### Calculated Poisson's ratio, Young's modulus and mean nearest-neighbour distance of elemental crystals

These are calculated values, not measured ones: Poisson's ratio, Young's modulus and mean nearest-neighbour distance for 8 elemental crystals, computed with PET-OMat-S using UPET 0.3.1.

| crystal | Poisson's ratio | Young's modulus (GPa) | mean nearest-neighbour distance (Å) |
|---|---|---|---|
| Ni (fcc) | 0.304 | 242.86 | 2.48 |
| Ge (Cmcm) | 0.209 | 82.66 | 2.48 |
| Pt (hcp) | 0.443 | 84.21 | 2.79 |
| Zr (P6/mmm) | 0.304 | 112.21 | 2.99 |
| Mg (C2/m) | 0.254 | 44.24 | 3.17 |
| Mg (fcc) | 0.308 | 31.65 | 3.19 |
| Sb (bcc) | 0.372 | 47.38 | 3.28 |
| Rb (hcp) | 0.260 | 4.23 | 5.05 |

The mean nearest-neighbour distance and the Young's modulus tend to move in opposite directions in this table. The trend breaks for Zr and Ge. Although Zr has the larger mean nearest-neighbour distance of the two (2.99 Å and 2.48 Å), its Young's modulus is higher, at 112.21 GPa against 82.66 GPa.